Calculated outward shift of the neighbours, maximum shift of a host atom and defect formation energy are given for 8 point defects in crystals that contain zirconium, using MACE-MPA-0 as implemented in MACE.

```
crystal    crystal structure                                                defect  mean outward shift of neighbours (Å)  max. shift of a host atom (Å)  defect formation energy (eV)
Zr4HfO10                I4/m                   Hf-on-Zr antisite, cell of 45 atoms                                   0.0                           0.02                        −0.603
Zr2HfTiO8              I-42m                   Hf-on-Zr antisite, cell of 24 atoms                                   0.0                           0.03                        −0.582
Zr4CN3                  R-3m                           C vacancy, cell of 31 atoms                                   0.1                           0.06                         1.968
ZrMoN2                 P-6m2                          Zr vacancy, cell of 35 atoms                                   0.1                           0.09                         0.763
ZrHf2CN2                P3m1                          Zr vacancy, cell of 23 atoms                                   0.1                           0.10                         4.340
BaZrO3                I4/mcm                          Zr vacancy, cell of 29 atoms                                   0.1                           0.10                        15.487
ZrZn               CsCl type                          Zr vacancy, cell of 31 atoms                                  −0.2                           0.16                         1.918
Zr2Ti3                    Cm  Zr vacancy (next to 6 Ti and 6 Zr), cell of 29 atoms                                  −0.1                           1.37                         2.005
```

- Across the set, maximum shift of a host atom spans 0.02 Å (the Hf-on-Zr antisite in Zr4HfO10) to 1.37 Å (the Zr vacancy in Zr2Ti3).
- The data show a tendency for defect formation energy to be higher where maximum shift of a host atom is larger.
- For the Zr vacancy in Zr2Ti3 and the Zr vacancy in BaZrO3, the trend is reversed: 1.37 Å against 0.10 Å in maximum shift of a host atom, but 2.005 eV against 15.487 eV in defect formation energy, so the defect formation energy of the Zr vacancy in Zr2Ti3 is lower.

All defects are neutral, and their energies refer to atoms exchanged with the pure elements.